## Elastic constant C12 and mean nearest-neighbour distance of crystals that contain tin: calculated values

Each row of the table is one of 11 crystals that contain tin. The columns give elastic constant C12 and mean nearest-neighbour distance, calculated with MACE-MPA-0 and the program MACE.

```
crystal	structure	C12 (GPa)	mean nearest-neighbour distance (Å)
Zn2SnO4	spinel	134.13	2.04
Sc2Sn2O7	Fd-3m	112.36	2.10
BaSrTiSnO6	F-43m	89.26	2.17
Si2Ge3Sn	P3m1	44.19	2.45
Zr2HfSnS8	I-4	79.96	2.50
Sc3SnB	Pm-3m	25.67	2.51
Ni2PdSn	F-43m	161.82	2.65
NiAgSn	I4/mmm	51.03	2.69
CuAg2Sn	P3m1	58.38	2.77
LiTlSnSb2	P-4m2	20.26	3.00
CsSnI2Br	P4/mmm	5.93	3.30
```

For Ni2PdSn the elastic constant C12 is 161.82 GPa, the highest value in the table. For CsSnI2Br it is 5.93 GPa, the lowest value. Next we compare the elastic constant C12 with the mean nearest-neighbour distance. Crystals with a higher elastic constant C12 mostly have a smaller mean nearest-neighbour distance. An example against the trend is Ni2PdSn compared with BaSrTiSnO6. With 161.82 GPa against 89.26 GPa, Ni2PdSn has the higher elastic constant C12. Its mean nearest-neighbour distance, however, is larger: 2.65 Å against 2.17 Å. Consider only the 3 crystals that contain oxygen. Their mean elastic constant C12 comes to 111.92 GPa. The remaining crystals give a mean of 55.91 GPa.